**Maximum gap near the Fermi level and substitution energy of copper-doped crystals**

The maximum gap near the Fermi level and substitution energy shown here for 10 copper-doped crystals were obtained by calculation, with PBEsol as the method and Quantum ESPRESSO as the program.

```
crystal      crystal structure                      defect  max. gap near the Fermi level (eV)  substitution energy (eV)
Na3AgO                   Pm-3m  Cu-doped, cell of 35 atoms                               0.346                     0.821
ZnCdTe2                   P3m1  Cu-doped, cell of 36 atoms                               0.601                     0.968
Cd2SeS                    P3m1  Cu-doped, cell of 36 atoms                               0.443                     1.363
Mg2Zn4Se3S3               P3m1  Cu-doped, cell of 36 atoms                               1.423                     1.791
ZrTi2Pb3O9                Pmm2  Cu-doped, cell of 30 atoms                               0.687                     2.109
ZnAl2O4                   Cmcm  Cu-doped, cell of 42 atoms                               2.280                     2.138
CdSnO3                    Pnma  Cu-doped, cell of 40 atoms                               0.315                     2.236
MgSiN2                  Pna2_1  Cu-doped, cell of 32 atoms                               3.209                     3.708
Al2O3                     R-3c  Cu-doped, cell of 40 atoms                               4.427                     7.171
ZrHfO4                      Pc  Cu-doped, cell of 24 atoms                               3.323                    11.626
```

There is a tendency here: where the maximum gap near the Fermi level is larger, the substitution energy is mostly higher as well. One exception is Cu-doped ZnCdTe2 compared with Cu-doped CdSnO3. Although the maximum gap near the Fermi level of Cu-doped ZnCdTe2 is larger, at 0.601 eV against 0.315 eV, its substitution energy of 0.968 eV is lower than the 2.236 eV of Cu-doped CdSnO3. No crystal in the table exceeds Cu-doped ZrHfO4 in substitution energy, which reaches 11.626 eV there, and none falls below Cu-doped Na3AgO, at 0.821 eV.